Calculated band gap and effective hole mass of crystals that contain aluminium

Below are 7 crystals that contain aluminium with their band gap and effective hole mass, as calculated in CP2K 2026.2 with LDA. These calculations start from structures that had already been relaxed with PBE. The mean atomic mass column is taken from the formula rather than from the calculations.

| crystal | band gap (eV) | hole mass (mₑ) | mean atomic mass (u) |
|---|---|---|---|
| ScAlBi2O6 (R3) | 2.9 | 2.6 | 59 |
| Y4AlInN6 (Pmmm) | 0.8 | 0.4 | 48 |
| Al3GaIn4N8 (Cm) | 0.7 | 0.4 | 45 |
| ScAlGa6O12 (P1) | 2.3 | 4.6 | 34 |
| YSc2Al2GaN6 (C2) | 1.1 | 0.6 | 32 |
| Sc8AlInN10 (P-1) | 0.4 | 0.5 | 32 |
| ScAlO3 (R3c) | 4.6 | 1.1 | 24 |

There is a rough trend that the effective hole mass is larger where the band gap is larger. ScAlO3 and ScAlGa6O12 do not follow this. The band gap of ScAlO3 is larger (4.6 eV versus 2.3 eV), but its effective hole mass of 1.1 mₑ is smaller than the 4.6 mₑ of ScAlGa6O12. The 3 crystals that contain oxygen have a mean band gap of 3.3 eV, the others one of 0.8 eV. The band gap ranges from 0.4 eV for Sc8AlInN10 up to 4.6 eV for ScAlO3.